Crystals that contain iron: maximum atomic spin moment and density of states near the Fermi level

This screening covers 12 crystals that contain iron. For each crystal, the maximum atomic spin moment and density of states near the Fermi level were computed at the PW91 level using VASP 6.6.1.

| crystal | structure | max. spin moment of an atom (μB) | DOS within 0.2 eV of the Fermi level (states/eV per atom) |
|---|---|---|---|
| AlFe3 | Fm-3m | 2.335 | 0.9 |
| VFe2Si | Heusler | 0.459 | 1.0 |
| FePd | R-3m | 2.885 | 0.9 |
| Fe7W | Im-3m | 2.434 | 0.6 |
| FeNiPt | P3m1 | 2.804 | 0.9 |
| FePd | P4/mmm | 2.906 | 0.7 |
| FePt3 | Cu3Au type | 3.217 | 1.2 |
| FeNi3 | Cu3Au type | 2.851 | 0.8 |
| FePd | CsCl type | 3.042 | 1.5 |
| GaFe3 | Fm-3m | 2.383 | 0.9 |
| FeRu | CsCl type | 2.399 | 1.4 |
| AlFe | CsCl type | 0.733 | 1.1 |

Of all crystals listed, FePd (CsCl type) has the highest density of states near the Fermi level (1.5 states/eV per atom). Fe7W has the lowest density of states near the Fermi level (0.6 states/eV per atom). Knowing the density of states near the Fermi level of a crystal in this table does not help predict its maximum atomic spin moment.